**Results for ruthenium-doped crystals: substitution energy and distance to the site's neighbours**

Calculations with PET-OMat-S in UPET 0.3.1 have given us the substitution energy and distance to the site's neighbours of 14 ruthenium-doped crystals, which are set out in the table below.

```
crystal     crystal structure                      defect  substitution energy (eV)  mean distance to neighbours (Å)
FeNiAs4                  R-3m  Ru-doped, cell of 24 atoms                    -0.127                             2.56
Fe7Co                   Im-3m  Ru-doped, cell of 32 atoms                     0.565                             2.51
Cu2ZnSnS4               I-42m  Ru-doped, cell of 32 atoms                     1.445                             2.26
CoRh                  WC type  Ru-doped, cell of 36 atoms                     0.265                             2.64
GaP               zinc blende  Ru-doped, cell of 54 atoms                     1.924                             2.30
Tc                        fcc  Ru-doped, cell of 27 atoms                     0.015                             2.72
Fe                        hcp  Ru-doped, cell of 36 atoms                     0.260                             2.48
FePd                     R-3m  Ru-doped, cell of 32 atoms                     0.697                             2.71
TaIrSi                   Pnma  Ru-doped, cell of 24 atoms                     0.400                             2.40
In4Sb3As                 P3m1  Ru-doped, cell of 32 atoms                     1.950                             2.53
Mn2CoIrGe2              P-6m2  Ru-doped, cell of 36 atoms                     0.207                             2.65
ZnS                    P6_3mc  Ru-doped, cell of 32 atoms                     3.293                             2.34
IrO2                 P4_2/mnm  Ru-doped, cell of 24 atoms                    -0.890                             1.99
NiSi2                fluorite  Ru-doped, cell of 24 atoms                    -0.180                             2.40
```

The largest distance to the site's neighbours in the table belongs to Ru-doped Tc (2.72 Å), and the smallest to Ru-doped IrO2 (1.99 Å). As far as this table shows, the substitution energy and the distance to the site's neighbours vary independently of each other. All defects considered here are neutral, with energies given for atoms exchanged with the pure elements.